### Point defects in crystals that contain indium: maximum shift of a host atom, outward shift of the neighbours and maximum gap near the Fermi level

The table lists the maximum shift of a host atom, outward shift of the neighbours and maximum gap near the Fermi level of 9 point defects in crystals that contain indium, all calculated with PBE in VASP 6.6.1.

| crystal | crystal structure | defect | max. shift of a host atom (Å) | mean outward shift of neighbours (Å) | max. gap near the Fermi level (eV) |
|---|---|---|---|---|---|
| InP | wurtzite | P vacancy, cell of 35 atoms | 0.350 | −0.154 | 0.5 |
| GaInP2 | P3m1 | P vacancy (site 6 of 6), cell of 35 atoms | 0.376 | −0.285 | 0.6 |
| GaInN2 | P3m1 | N vacancy (site 1 of 6), cell of 35 atoms | 0.321 | 0.026 | 0.6 |
| Sc2Al3InN6 | Amm2 | N vacancy (site 2 of 6), cell of 23 atoms | 0.549 | 0.004 | 0.8 |
| Al3GaIn2N6 | P3m1 | In-on-Al antisite (site 2 of 3), cell of 36 atoms | 0.233 | 0.207 | 0.8 |
| ScAl2In3N6 | P3m1 | Al-on-In antisite (site 3 of 3), cell of 36 atoms | 0.266 | −0.224 | 0.9 |
| InAlN2 | Pmc2_1 | Al-on-In antisite, cell of 32 atoms | 0.220 | −0.211 | 1.3 |
| Ga3InN4 | P3m1 | N vacancy (site 1 of 4), cell of 31 atoms | 0.157 | −0.066 | 1.4 |
| AlInO3 | R32 | Al-on-In antisite, cell of 40 atoms | 0.259 | −0.179 | 2.3 |

- At 2.3 eV, the maximum gap near the Fermi level of the Al-on-In antisite in AlInO3 is the largest in the table. At the other end stands the P vacancy in InP, whose maximum gap near the Fermi level of 0.5 eV is the smallest.
- Crystals with a larger maximum shift of a host atom tend to have a smaller maximum gap near the Fermi level.
- The N vacancy in Sc2Al3InN6 and the P vacancy in InP provide a counterexample. The maximum shift of a host atom of the N vacancy in Sc2Al3InN6 is larger (0.549 Å against 0.350 Å), but the maximum gap near the Fermi level of the N vacancy in Sc2Al3InN6 is larger (0.8 eV against 0.5 eV).
- The Al-on-In antisite in AlInO3 and the Al-on-In antisite in InAlN2 also go against the tendency. With 0.259 Å for the Al-on-In antisite in AlInO3 and 0.220 Å for the Al-on-In antisite in InAlN2, the Al-on-In antisite in AlInO3 has the larger maximum shift of a host atom, and yet its maximum gap near the Fermi level of 2.3 eV is larger than that of the Al-on-In antisite in InAlN2 at 1.3 eV.